### Results for crystals that contain hydrogen: band gap and effective electron mass

Below you will find band gap and effective electron mass of 8 crystals that contain hydrogen. The numbers come from PBEsol calculations run in GPAW. The mean atomic mass column is worked out from the formula and is not an output of the calculations.

```
crystal    structure  mean atomic mass (u)  band gap (eV)  electron mass (mₑ)
YScAg2H8         I-4                    30          0.795               0.444
Li2TiZnH8        P-1                    11          1.177               1.443
ScGe3H3O6        R3m                    28          1.756               0.809
CsNaMnH6       F-43m                    24          2.255               2.608
RbInH8N4        P4/n                    19          2.404               0.408
MgHgHF3         Cmcm                    47          2.867               0.665
LiAlH4        I4_1/a                     6          3.571               0.486
MgCdHF3         Cmcm                    32          4.167               1.030
```

We could not find any clear link between mean atomic mass and band gap in these results. The largest band gap in the table belongs to MgCdHF3, at 4.167 eV, and the smallest to YScAg2H8, at 0.795 eV.

Calculations like these do not tell us whether every one of these crystals can actually be made, and some exist only on paper.